**Calculated density of states near the Fermi level, defect formation energy and outward shift of the neighbours of point defects in crystals that contain carbon**

In the table below, 7 point defects in crystals that contain carbon are listed together with their density of states near the Fermi level, defect formation energy and outward shift of the neighbours, which were calculated with PBE using VASP 6.6.1.

| crystal | crystal structure | defect | DOS within 0.4 eV of the Fermi level (states/eV per atom) | defect formation energy (eV) | mean outward shift of neighbours (Å) |
|---|---|---|---|---|---|
| ZrHf4C5 | R-3m | C vacancy (site 1 of 3), cell of 29 atoms | 0.154 | 1.0 | 0.1 |
| ZrHfCN | R3m | Zr-on-Hf antisite, +2% biaxial strain in the (0001) plane, cell of 28 atoms | 0.255 | 0.1 | 0.0 |
| HfNbCN | P4/mmm | Nb-on-Hf antisite, cell of 32 atoms | 0.362 | 1.2 | 0.0 |
| Ta2NbC3 | I4/mmm | C vacancy (next to 1 Nb and 5 Ta), cell of 29 atoms | 0.373 | 0.6 | 0.1 |
| Ti3CN2 | P-3m1 | N vacancy, cell of 23 atoms | 0.378 | 2.5 | 0.1 |
| Ta8C5 | R-3m | Ta vacancy (4-fold site), cell of 25 atoms | 0.442 | 4.2 | 0.0 |
| TiAlC2 | R-3m | Ti vacancy, cell of 27 atoms | 0.513 | 8.0 | 0.1 |

The Ti vacancy in TiAlC2 is found to have the highest density of states near the Fermi level in the table (0.513 states/eV per atom), while the C vacancy in ZrHf4C5 has the lowest (0.154 states/eV per atom). For most entries, a higher density of states near the Fermi level is accompanied by a higher defect formation energy. This does not hold for the Zr-on-Hf antisite in ZrHfCN and the C vacancy in ZrHf4C5. The density of states near the Fermi level of the Zr-on-Hf antisite in ZrHfCN is higher (0.255 states/eV per atom against 0.154 states/eV per atom), but its defect formation energy is lower (0.1 eV against 1.0 eV). A mean density of states near the Fermi level of 0.257 states/eV per atom is found for the 3 crystals that contain hafnium, compared with 0.426 states/eV per atom for the rest.

The defects are neutral, and their energies refer to atoms exchanged with the pure elements.